The lattice parameter a, elastic constant C11 and Debye temperature of 16 crystals with the rock-salt structure were computed at the PET-OMat-S level with UPET. The table below collects the results.

```
crystal  a (Å)  C11 (GPa)  elastic Debye temperature (K)
VC       4.161     595.51                            961
CrC      4.069     587.88                            863
CoH      3.697     365.52                            698
ZrN      4.596     485.13                            611
YN       4.904     304.83                            606
NiO      4.225     326.56                            581
ScP      5.321     207.30                            522
LuN      4.754     340.09                            469
YSb      6.208     138.66                            247
PbO      5.261     155.73                            237
CrTe     5.729     126.64                            236
GeSb     5.829     125.51                            199
CuO      4.244     174.42                            194
PbSe     6.217     105.97                            180
TlCl     6.524      38.30                            113
TlI      7.121      32.35                             90
```

VC had the highest Debye temperature in the table (961 K), and TlI had the lowest Debye temperature (90 K). Crystals with a higher elastic constant C11 mostly had a higher Debye temperature as well. Against this tendency, the Debye temperature of LuN (469 K) was lower than that of YN (606 K), even though its elastic constant C11 was higher (340.09 GPa against 304.83 GPa).